Computed Debye temperature, elastic constant C12 and volume per atom of crystals that contain antimony

Values of Debye temperature, elastic constant C12 and volume per atom were calculated for 9 crystals that contain antimony using MACE-MPA-0 in MACE 0.3.16 and are tabulated here.

```
crystal        structure  elastic Debye temperature (K)  C12 (GPa)  volume per atom (Å³)
Zn3Sb2P4           P-43m                         154.08       43.6                23.942
SrCd2Sb2           P-3m1                         166.77       32.1                31.395
In2CdGeSb4         I-42m                         176.56       37.2                34.395
In3SbAs2            P3m1                         193.29       34.0                31.878
InNi2AgSb           P3m1                         273.29       80.5                17.549
Rh2Sb       antifluorite                         280.69      110.6                18.225
NiSb           NiAs type                         331.08       90.0                17.749
Sc2TiSbO6             R3                         448.66      139.3                12.547
K2TaSbO6           Fm-3m                         597.22       62.5                13.039
```

The elastic constant C12 ranges from 32.1 GPa for SrCd2Sb2 to 139.3 GPa for Sc2TiSbO6. Ranked by elastic constant C12, the crystals largely fall in the reverse order in volume per atom, but the match is not exact. Compare Rh2Sb and K2TaSbO6: the elastic constant C12 is 110.6 GPa for Rh2Sb and 62.5 GPa for K2TaSbO6, so Rh2Sb has the higher elastic constant C12. Its volume per atom is nevertheless larger, at 18.225 Å³ against 13.039 Å³.